**Crystals that contain barium and their calculated Poisson's ratio, Debye temperature, volume per atom and longitudinal speed of sound**

The table below lists the Poisson's ratio, Debye temperature, volume per atom and longitudinal speed of sound of 15 crystals that contain barium, calculated with r2SCAN in the unnamed plane-wave code.

| crystal | structure | Poisson's ratio | elastic Debye temperature (K) | volume per atom (Å³) | longitudinal speed of sound (km/s) |
|---|---|---|---|---|---|
| BaSrZrTiO6 | I-4 | 0.26 | 578.9 | 13.4 | 7.3 |
| Ba2AlOsO6 | Fm-3m | 0.26 | 512.4 | 12.4 | 6.3 |
| BaSrHf2O6 | Cmmm | 0.24 | 493.5 | 14.2 | 6.2 |
| Ba2LiRuO6 | Fm-3m | 0.28 | 401.6 | 13.1 | 5.2 |
| Ba2Hf2S3O3 | Fmmm | 0.24 | 400.1 | 19.6 | 5.6 |
| Ba2LiReO6 | Fm-3m | 0.28 | 369.1 | 13.4 | 4.8 |
| BaSrMn2F12 | R-3m | 0.31 | 353.5 | 13.0 | 4.7 |
| BaCa3Cl4F4 | I4mm | 0.31 | 310.6 | 19.0 | 4.7 |
| BaO | NiAs type | 0.32 | 266.6 | 20.5 | 4.3 |
| BaSrAsCl | P4/mmm | 0.24 | 239.2 | 33.0 | 4.0 |
| Ba2AlOsSe6 | Fm-3m | 0.34 | 220.7 | 25.2 | 3.9 |
| Ba4I2BrClF4 | I4mm | 0.28 | 192.0 | 27.6 | 3.2 |
| BaNa2CdSb2 | Pmc2_1 | 0.29 | 182.9 | 31.4 | 3.2 |
| BaTe | rock salt | 0.25 | 177.7 | 44.0 | 3.3 |
| Ba3O | P6_3/mcm | 0.32 | 116.2 | 43.6 | 2.4 |

The Debye temperature is highest for BaSrZrTiO6 (578.9 K) and lowest for Ba3O (116.2 K). There is a tendency for the longitudinal speed of sound to increase along with the Debye temperature: crystals with a higher Debye temperature mostly have a higher longitudinal speed of sound. One departure from the trend involves Ba4I2BrClF4 and BaTe: Ba4I2BrClF4 has the higher Debye temperature of the two (192.0 K versus 177.7 K) but the lower longitudinal speed of sound (3.2 km/s versus 3.3 km/s). The mean Debye temperature is 392.3 K for the 8 crystals that contain oxygen and 239.5 K for the rest of the set.

Some of the crystals considered here exist only on paper, and calculations of this type cannot show whether all of them can be made.